# Band gaps of crystals of two elements

For 10 crystals of two elements, the table gives the band gaps as calculated with revPBE in the unnamed plane-wave code. The column for mean atomic mass comes from the formula alone.

```
crystal	mean atomic mass (u)	band gap (eV)
NiSi2 (fluorite)	38.29	0.0
Rb2S (antifluorite)	67.67	2.1
SiS2 (Ibam)	30.74	3.3
Li2Se (antifluorite)	30.95	3.1
SiF4 (I-43m)	20.82	8.0
MgB2 (AlB2 type)	15.31	0.0
K2O (antifluorite)	31.40	1.7
CrB2 (P6/mmm)	24.54	0.0
KCl (CsCl type)	37.27	4.5
CoSi2 (fluorite)	38.37	0.0
```

The band gap does not follow the mean atomic mass in any clear way here.

In most cases, the band gaps from revPBE come out smaller than measured.